Values for distance to the site's neighbours and change in volume per atom of 10 point defects in crystals that contain tin come from SevenNet-0 calculations run in SevenNet.

| crystal | crystal structure | defect | mean distance to neighbours (Å) | change in volume (%) |
|---|---|---|---|---|
| Si6GeSn | P-42m | B-doped, cell of 32 atoms | 2.1233 | −2.464 |
| Si10GeSn5 | P2 | Ga-doped, cell of 32 atoms | 2.4688 | −1.269 |
| SiGeSn2 | Pmm2 | 6.25% As, +0.5% biaxial strain in the (001) plane | 2.6315 | −0.766 |
| MgRuSn4 | I4/mcm | Fe-doped, cell of 24 atoms | 2.8391 | −0.317 |
| SiGeSn | Pmm2 | 12.5% In | 2.7385 | −0.110 |
| SiSn | P3m1 | Sb-doped, cell of 24 atoms | 2.6056 | −0.095 |
| CuAu2Pd3Sn6 | P-3m1 | 25% Ga | 2.8286 | −0.049 |
| SiSnC2 | P3m1 | In-doped, cell of 36 atoms | 2.1820 | 0.225 |
| SrSnO3 | Imma | N-doped, cell of 40 atoms | 2.1353 | 0.540 |
| Si3Ge3Sn2 | P3m1 | 16.7% Al | 2.6219 | 0.914 |

There is no clear relation between the change in volume per atom and the distance to the site's neighbours in this table.